Debye temperature and elastic constant C33 across crystals of space group P4_2/mmc

We calculate the Debye temperature and elastic constant C33 of 8 crystals of space group P4_2/mmc with PET-OMat-S in UPET and collect the values in the table below. The mean atomic mass is not a result of the calculations but follows from the formula.

| crystal | mean atomic mass (u) | elastic Debye temperature (K) | C33 (GPa) |
|---|---|---|---|
| PdS | 69.24 | 233.8 | 206 |
| PdSe | 92.70 | 161.6 | 161 |
| PtSe | 137.03 | 192.2 | 228 |
| CuO | 39.77 | 304.4 | 342 |
| SnSe | 98.84 | 124.4 | 128 |
| PtS | 113.57 | 232.2 | 255 |
| NiS | 45.38 | 295.4 | 225 |
| PdO | 61.21 | 322.3 | 310 |

SnSe shows the lowest elastic constant C33, 128 GPa, and CuO the highest, 342 GPa. The table shows a tendency for the elastic constant C33 to increase with the Debye temperature.

Compare PdS with PtSe: PdS has the higher Debye temperature (233.8 K versus 192.2 K) but the lower elastic constant C33 (206 GPa versus 228 GPa). The series PdO 310 GPa, PdS 206 GPa, PdSe 161 GPa replaces one element by the next heavier member of its group, and the elastic constant C33 decreases each time. Of the crystals, 3 contain selenium. Their mean elastic constant C33 is 172 GPa, compared with 268 GPa for the rest.